## Calculated elastic constant C13, mean nearest-neighbour distance and density of crystals of two elements

The chgnet package calculations at the CHGNet 0.3.0 level gave the elastic constant C13, mean nearest-neighbour distance and density of 12 crystals of two elements shown in the table.

| crystal | C13 (GPa) | mean nearest-neighbour distance (Å) | density (g/cm³) |
|---|---|---|---|
| PtRu2 (CdI2 type) | 194.73 | 2.655 | 15.06 |
| HfO2 (P4_2/mnm) | 165.74 | 2.097 | 9.16 |
| Gd2O3 (P-3m1) | 109.35 | 2.332 | 8.30 |
| NbGe2 (P6_222) | 127.15 | 2.705 | 7.97 |
| CdO (wurtzite) | 77.49 | 2.231 | 6.23 |
| Ga2O3 (R-3c) | 124.29 | 1.951 | 6.21 |
| GeO2 (P4_2/mnm) | 120.21 | 1.899 | 5.95 |
| AlNi (CsCl type) | 154.84 | 2.500 | 5.92 |
| GaSb (R-3m) | 38.09 | 2.597 | 5.27 |
| ZnSe (wurtzite) | 28.73 | 2.485 | 5.05 |
| Si2Ge (P3m1) | 48.86 | 2.393 | 3.32 |
| CO2 (P4_12_12) | 36.53 | 1.377 | 3.12 |

There is a tendency for the density to be higher in crystals whose elastic constant C13 is higher. AlNi has a higher elastic constant C13 than Gd2O3 (154.84 GPa against 109.35 GPa), but its density is lower (5.92 g/cm³ against 8.30 g/cm³). The elastic constant C13 is highest for PtRu2 (194.73 GPa) and lowest for ZnSe (28.73 GPa).